The table below gives calculated band gaps for 13 crystals of four elements, obtained with HSE06 as implemented in the unnamed plane-wave code. Before these calculations, all geometries had been optimised using PBEsol. Mean atomic masses are included for reference and are derived from the formulae, not from the calculations.

| crystal | structure | mean atomic mass (u) | band gap (eV) |
|---|---|---|---|
| NbVRu2O8 | Immm | 39 | 0.0 |
| TiCrCN | R3m | 31 | 0.0 |
| Mg2CdFeO4 | P4/mmm | 35 | 0.0 |
| AlIn2SbAs2 | P3m1 | 88 | 0.2 |
| Ba8P4H2O | I4/mmm | 83 | 1.2 |
| MnCdTeSe | Cm | 93 | 1.6 |
| Al3Ga2InP6 | Cm | 43 | 2.2 |
| BaHfIn2O6 | P4/mmm | 64 | 2.3 |
| YSc2In2N5 | Imm2 | 48 | 2.3 |
| Ca2LaTaO6 | Pmm2 | 50 | 3.6 |
| MgZnSn2O6 | R3 | 42 | 3.8 |
| Ca2ZrTiO6 | Fm-3m | 32 | 4.1 |
| SrSc2ZrO6 | R32 | 36 | 4.7 |

Across these entries, band gap does not follow mean atomic mass in any obvious way.

The calculations say nothing about whether all of these crystals can be made. Some have only ever been proposed in theory.